## Calculated net spin moment per atom and formation energy for crystals of space group Cmmm

For 9 crystals of space group Cmmm we have calculated the net spin moment per atom and formation energy with PBEsol, using Quantum ESPRESSO 7.5, and the results are collected in the following table. Unlike the other columns, the mean atomic mass is not calculated but simply read off from the formula.

| crystal | net moment per atom (μB) | mean atomic mass (u) | formation energy (eV/atom) |
|---|---|---|---|
| HfTi2NbO8 | 0.07 | 41.26 | -3.09 |
| HfTi2TaO8 | 0.08 | 48.60 | -3.15 |
| VSnO4 | 0.17 | 38.94 | -2.03 |
| Mg3FeF8 | 0.33 | 23.40 | -3.11 |
| NbCrSe4 | 0.44 | 76.80 | -0.50 |
| MnAu5 | 0.72 | 173.30 | -0.03 |
| CoAg | 0.86 | 83.40 | 0.33 |
| Mn2FeNi9 | 1.22 | 57.83 | -0.09 |
| MnNi2Pt | 1.28 | 91.85 | -0.10 |

We can see a general tendency here: where the net spin moment per atom is larger, the formation energy is mostly higher as well. MnNi2Pt is one case that doesn't fit. Its net spin moment per atom of 1.28 μB is larger than the 0.72 μB of MnAu5. Its formation energy of -0.10 eV/atom is lower than the -0.03 eV/atom of MnAu5. The formation energy ranges from -3.15 eV/atom for HfTi2TaO8 up to 0.33 eV/atom for CoAg.